Calculated density, mean nearest-neighbour distance and formation energy for crystals that contain indium

We report the density, mean nearest-neighbour distance and formation energy of 18 crystals that contain indium. All values were computed with rev-vdW-DF2 in CP2K 2026.2.

```
crystal         structure  density (g/cm³)  mean nearest-neighbour distance (Å)  formation energy (eV/atom)
InSn            NiAs type              6.3                                 3.15                        0.09
Ba3Zr3In2C2         P-4m2              5.9                                 2.66                        0.09
GaInN2               R-3m              7.7                                 2.23                        0.07
InBN2                 R3m              5.9                                 1.75                        0.05
Nb3In               Pm-3n              8.7                                 2.74                        0.04
InN           zinc blende              6.6                                 2.19                       -0.01
Al2In2Sb3N           Cmm2              5.1                                 2.34                       -0.07
GaInN2                R3m              6.3                                 2.04                       -0.23
In2Sb2Te3Se3           Cm              6.1                                 2.85                       -0.24
Ga2InAs3             Imm2              5.2                                 2.52                       -0.26
InAgTeS        I2_12_12_1              5.4                                 2.62                       -0.32
NaSrInHg           P4/nmm              6.0                                 3.35                       -0.34
InTe             P6_3/mmc              5.4                                 2.85                       -0.40
In2TeS               Ima2              5.4                                 2.84                       -0.42
ZnIn2Te4              I-4              5.5                                 2.74                       -0.45
Ca2GaIn              Amm2              4.0                                 3.07                       -0.48
YAl2Ga2InN6            P1              5.2                                 1.96                       -1.01
LiIn2CuF8            C2/m              4.7                                 2.09                       -2.29
```

In most cases, the crystals with a higher density also have a higher formation energy. An exception appears for ZnIn2Te4 and Al2In2Sb3N. Their densities are 5.5 g/cm³ and 5.1 g/cm³, so the density of ZnIn2Te4 is higher. Their formation energies are -0.45 eV/atom and -0.07 eV/atom, so the formation energy of ZnIn2Te4 is lower. Nb3In has the highest density in the table, at 8.7 g/cm³. Ca2GaIn has the lowest, at 4.0 g/cm³.